Table of volume per atom, formation energy and density of states near the Fermi level: crystals of three elements

Below are volume per atom, formation energy and density of states near the Fermi level for 12 crystals of three elements. The values come from LDA calculations run in Quantum ESPRESSO. Mean atomic masses come from the formulas, not from the calculations.

```
crystal,mean atomic mass (u),volume per atom (Å³),formation energy (eV/atom),DOS within 0.2 eV of the Fermi level (states/eV per atom)
Zr2HfN3 (P-3m1),67,11.44,-2.199,0.297
Sc2VN3 (P-3m1),30,9.80,-2.044,0.267
Hf2AsC (R-3m),111,15.16,-1.007,0.357
ScAlAu2 (Heusler),116,16.72,-0.774,0.439
Ti2WSi2 (P4/mbm),67,14.09,-0.751,0.402
WMoN2 (Pnnm),77,9.70,-0.747,0.414
LiHfPd2 (Heusler),100,15.16,-0.642,0.590
W2MoN3 (P-6m2),84,9.89,-0.604,0.532
Mo2P2O (R-3m),54,17.34,-0.531,0.564
Ti2CuRu (P4/mmm),65,13.62,-0.404,0.950
YAg3B (Pm-3m),85,16.77,0.059,0.390
CoCuW (P3_112),102,11.98,0.186,0.929
```

The table shows a tendency: a higher density of states near the Fermi level goes mostly with a higher formation energy. LiHfPd2 and YAg3B go against this. LiHfPd2 has the higher density of states near the Fermi level (0.590 states/eV per atom against 0.390 states/eV per atom), yet its formation energy is lower: −0.642 eV/atom against 0.059 eV/atom. The formation energy ranges from −2.199 eV/atom for Zr2HfN3 to 0.186 eV/atom for CoCuW.